I run PBE calculations in VASP 6.6.1 for 9 crystals that contain potassium, and the table shows the resulting band gap, density and volume per atom.

```
crystal       structure  band gap (eV)  density (g/cm³)  volume per atom (Å³)
KCl         zinc blende           4.73              1.4                  44.2
K4ZnP2             R-3m           0.95              1.9                  35.0
K2Li2GeSe4         Fddd           1.34              3.2                  27.5
KNa2SbI6           P4/m           0.28              3.4                  47.4
Cs2KScV2O8         P3m1           3.05              3.8                  17.9
KAsO2              R-3m           0.52              4.1                  14.7
Rb3KNiHgO4         Amm2           1.30              4.3                  24.0
KNa2Nb3O9          P3m1           2.41              4.3                  12.9
KLaNb2Se6        P4/mmm           0.00              5.3                  26.3
```

KNa2Nb3O9 has the smallest volume per atom, 12.9 Å³, and KNa2SbI6 the largest, 47.4 Å³. The density and the volume per atom mostly run against each other. A higher density usually comes with a smaller volume per atom. Compare KLaNb2Se6 with KAsO2. The density is 5.3 g/cm³ for KLaNb2Se6 and 4.1 g/cm³ for KAsO2. The volume per atom is 26.3 Å³ and 14.7 Å³. So KLaNb2Se6 has the higher density and yet the larger volume per atom. Density is mean atomic mass over volume per atom, so KLaNb2Se6 ends up denser than KAsO2 despite its larger volume per atom. Its atoms average 83.76 u, against 36.50 u for KAsO2. KNa2SbI6 and K4ZnP2 break the trend too: KNa2SbI6 has the higher density (3.4 g/cm³ against 1.9 g/cm³), yet its volume per atom of 47.4 Å³ is larger than the 35.0 Å³ of K4ZnP2. The higher density of KNa2SbI6 comes from its heavier atoms. They average 96.82 u, while those of K4ZnP2 average 40.53 u, and this more than makes up for the larger volume per atom of KNa2SbI6.